Calculated density, Poisson's ratio, transverse speed of sound and mean nearest-neighbour distance for elemental crystals

The table lists density, Poisson's ratio, transverse speed of sound and mean nearest-neighbour distance for 18 elemental crystals. All values were calculated with rev-vdW-DF2 in CP2K.

| crystal | density (g/cm³) | Poisson's ratio | transverse speed of sound (km/s) | mean nearest-neighbour distance (Å) |
|---|---|---|---|---|
| C (Ia-3) | 3.53 | 0.0390 | 12.012 | 1.459 |
| C (diamond) | 3.49 | 0.0694 | 12.194 | 1.549 |
| Si (diamond) | 2.30 | 0.2056 | 5.325 | 2.363 |
| Ge (diamond) | 5.01 | 0.2073 | 2.873 | 2.501 |
| Sr (C2/m) | 2.64 | 0.2546 | 1.607 | 4.264 |
| Sn (diamond) | 5.29 | 0.2559 | 1.920 | 2.892 |
| Re (fcc) | 20.91 | 0.2839 | 3.024 | 2.755 |
| Ti (P6/mmm) | 4.73 | 0.2848 | 3.541 | 2.688 |
| W (bcc) | 19.16 | 0.2872 | 2.840 | 2.745 |
| Tc (fcc) | 11.31 | 0.2988 | 3.564 | 2.729 |
| Mo (bcc) | 10.13 | 0.3056 | 3.432 | 2.734 |
| Cu (fcc) | 8.85 | 0.3431 | 2.428 | 2.565 |
| Ti (hcp) | 4.66 | 0.3488 | 2.917 | 2.858 |
| Ti (fcc) | 4.67 | 0.3618 | 2.720 | 2.888 |
| Ag (fcc) | 10.24 | 0.3632 | 1.714 | 2.913 |
| Pt (fcc) | 20.94 | 0.3904 | 1.725 | 2.797 |
| Nb (bcc) | 8.56 | 0.4306 | 1.734 | 2.861 |
| Au (fcc) | 18.64 | 0.4338 | 1.088 | 2.917 |

C (diamond) has the highest transverse speed of sound in the table, at 12.194 km/s. Au has the lowest, at 1.088 km/s. As a tendency, a higher transverse speed of sound goes with a smaller mean nearest-neighbour distance. The tendency does not hold for Re and Cu. Re has a higher transverse speed of sound (3.024 km/s vs. 2.428 km/s). Its mean nearest-neighbour distance is nonetheless larger (2.755 Å vs. 2.565 Å).